Calculated volume per atom, density and Debye temperature of crystals that contain ruthenium

Here we compare 11 crystals that contain ruthenium. For each one the table gives the volume per atom, density and Debye temperature. The values come from SevenNet-l3i5 calculations in SevenNet.

| crystal | volume per atom (Å³) | density (g/cm³) | elastic Debye temperature (K) |
|---|---|---|---|
| HfRu2W (Pmmm) | 16.35 | 14.33 | 162.40 |
| FeRu5Sn6 (C2/m) | 19.62 | 8.98 | 249.99 |
| CuAgIrRu (P4mm) | 14.80 | 13.04 | 303.64 |
| NiCuIrRu (P4mm) | 12.96 | 13.31 | 353.01 |
| Ru8Si7Ge (R3) | 13.53 | 8.27 | 358.14 |
| NiRuSiGe (P2_1) | 13.09 | 8.26 | 362.26 |
| Al6NiRh3IrRu (Fmmm) | 13.37 | 8.51 | 364.15 |
| KRu2BiO6 (P4/mmm) | 12.50 | 7.26 | 367.98 |
| Ni3RuSi4 (Pm) | 12.67 | 6.38 | 421.08 |
| Al2RhRu (P2/m) | 13.48 | 7.94 | 427.41 |
| FeRuS4 (P2/m) | 14.48 | 5.45 | 473.04 |

At the top of the Debye temperature scale stands FeRuS4, with 473.04 K. At the bottom stands HfRu2W, with 162.40 K. The table shows a trend. The density is usually lower in crystals whose Debye temperature is higher. An exception is NiCuIrRu against FeRu5Sn6. Its Debye temperature is higher (353.01 K against 249.99 K), yet its density is higher (13.31 g/cm³ against 8.98 g/cm³). Compare NiCuIrRu with Ru8Si7Ge. The Debye temperature is almost equal (353.01 K and 358.14 K). The density is not (13.31 g/cm³ and 8.27 g/cm³).